The table below lists shear modulus and elastic constant C33 for 15 crystals that contain oxygen, all calculated with PBE in VASP 6.6.1.

| crystal | shear modulus (GPa) | C33 (GPa) |
|---|---|---|
| VO2 (rutile) | 116 | 441 |
| W3MoO12 (R-3) | 115 | 262 |
| TiO2 (P4_2/mnm) | 109 | 472 |
| NaAlO2 (R-3m) | 92 | 255 |
| LaYAlGaO6 (R3) | 85 | 251 |
| MgZn4O5 (R-3m) | 68 | 285 |
| LuGaO3 (R3c) | 64 | 163 |
| TaAsO5 (P4/nmm) | 60 | 153 |
| ZrHfO4 (I-4m2) | 45 | 218 |
| SiO2 (P3_121) | 42 | 92 |
| NbPbAsO6 (P312) | 39 | 104 |
| MgCoO2 (P3m1) | 39 | 179 |
| Sr2MnSnO6 (P-3m1) | 23 | 230 |
| GeO2 (R32) | 13 | 143 |
| Ag6MoSiO8 (R3) | 11 | 81 |

For the shear modulus, the extremes are VO2 (116 GPa) and Ag6MoSiO8 (11 GPa). As a rule, crystals with a higher elastic constant C33 here also have a higher shear modulus, though not every pair follows it. The tendency does not hold for Sr2MnSnO6 compared with TaAsO5. Although the elastic constant C33 of Sr2MnSnO6 is higher, at 230 GPa against 153 GPa, its shear modulus of 23 GPa is lower than the 60 GPa of TaAsO5.